# Crystals that contain selenium: longitudinal speed of sound, shear modulus, elastic constant C11 and density

Below are the longitudinal speed of sound, shear modulus, elastic constant C11 and density of 16 crystals that contain selenium. All values were calculated at the PET-OMat-S level with UPET. Calculations of this kind do not establish whether all of these crystals can actually be made, and some of them exist only on paper.

\begin{tabular}{lrrrrr}
\hline
crystal & structure & longitudinal speed of sound (km/s) & shear modulus (GPa) & C11 (GPa) & density (g/cm³) \\
\hline
Na3SbSe4 & I-43m & 2.335 & 2.80 & 27.29 & 3.89 \\
CdSnTeSe & P3m1 & 2.720 & 8.15 & 48.10 & 5.12 \\
KNaLi2Se2 & P4mm & 3.783 & 13.21 & 53.59 & 2.82 \\
Mg2HgTe2Se & I-4m2 & 3.350 & 14.06 & 59.89 & 4.96 \\
Zn3Hg5SeS7 & P3m1 & 3.524 & 19.28 & 72.81 & 6.30 \\
MgPb2Se2S & P3m1 & 3.522 & 25.33 & 75.93 & 6.74 \\
La4Se3 & R-3m & 3.553 & 20.73 & 77.71 & 6.03 \\
ZnCdSe2 & R3m & 3.798 & 20.25 & 77.90 & 5.22 \\
MgSn2Se2S & P-3m1 & 4.223 & 25.72 & 85.17 & 5.05 \\
MgTiSe3 & R-3 & 4.404 & 24.16 & 94.29 & 4.54 \\
HgPSe2 & R-3m & 3.233 & 13.63 & 96.18 & 7.30 \\
Ge3SeS2 & P-3m1 & 4.657 & 34.10 & 100.53 & 4.76 \\
TaNbSe8 & P422 & 3.805 & 33.39 & 101.50 & 6.58 \\
PbSe & rock salt & 3.027 & 22.48 & 105.97 & 7.91 \\
Al2CuAsSe2 & I-4m2 & 5.009 & 31.86 & 116.58 & 4.29 \\
ZnBe3SeS3 & R3m & 6.632 & 51.09 & 148.33 & 3.35 \\
\hline
\end{tabular}

The shear modulus ranges from 2.80 GPa for Na3SbSe4 to 51.09 GPa for ZnBe3SeS3. As a rule, though not without exceptions, a higher elastic constant C11 goes together with a higher shear modulus in this table.

One departure from the trend: HgPSe2 has a higher elastic constant C11 than MgPb2Se2S (96.18 GPa versus 75.93 GPa), while its shear modulus is lower (13.63 GPa versus 25.33 GPa). PbSe and MgSn2Se2S form a further exception: PbSe has the higher elastic constant C11 (105.97 GPa against 85.17 GPa), yet its shear modulus of 22.48 GPa is lower than the 25.72 GPa of MgSn2Se2S. The 5 crystals that contain sulfur have a mean shear modulus of 31.10 GPa, against 18.61 GPa for the others.